Listed here are 9 point defects in crystals that contain oxygen with their defect formation energy, maximum atomic spin moment and maximum gap near the Fermi level, all calculated with PBEsol using VASP 6.6.1.

| crystal | crystal structure | defect | defect formation energy (eV) | max. spin moment of an atom (μB) | max. gap near the Fermi level (eV) |
|---|---|---|---|---|---|
| BaSrTi2O6 | Pmm2 | Ti vacancy, cell of 29 atoms | 14.91 | 0.582 | 1.7 |
| NbGaO4 | Pmc2_1 | Ga vacancy, cell of 23 atoms | 5.54 | 0.508 | 0.9 |
| TiO2 | I4_1/amd | Ti vacancy, +2.4% biaxial strain in the (001) plane, cell of 23 atoms | 14.82 | 0.485 | 2.0 |
| Zr2HfTiO8 | Pm | H interstitial, cell of 25 atoms | 0.99 | 0.452 | 3.3 |
| Li2HfMoO6 | R3 | F interstitial, cell of 41 atoms | -0.29 | 0.394 | 0.9 |
| MgZnO2 | Cmmm | Zn vacancy, cell of 31 atoms | 6.00 | 0.291 | 2.1 |
| BSbO4 | I-4 | Li interstitial, cell of 25 atoms | -2.76 | 0.194 | 1.6 |
| CaH2CClO3 | C2/m | Li interstitial, cell of 33 atoms | -0.40 | 0.152 | 3.1 |
| Na3CuO2 | Ibam | Cu vacancy, cell of 23 atoms | 1.54 | 0.149 | 1.6 |

Of the crystals listed, the Ti vacancy in BaSrTi2O6 has the largest maximum atomic spin moment (0.582 μB) and the Cu vacancy in Na3CuO2 the smallest maximum atomic spin moment (0.149 μB). Crystals with a higher defect formation energy tend to have a larger maximum atomic spin moment as well. Compare the Zn vacancy in MgZnO2 with the H interstitial in Zr2HfTiO8: the defect formation energy is 6.00 eV for the Zn vacancy in MgZnO2 and 0.99 eV for the H interstitial in Zr2HfTiO8, so higher for the Zn vacancy in MgZnO2, whereas the maximum atomic spin moment of the Zn vacancy in MgZnO2, 0.291 μB, is smaller than that of the H interstitial in Zr2HfTiO8, 0.452 μB. All defects are taken to be neutral, with energies referred to exchange of atoms with the pure elements.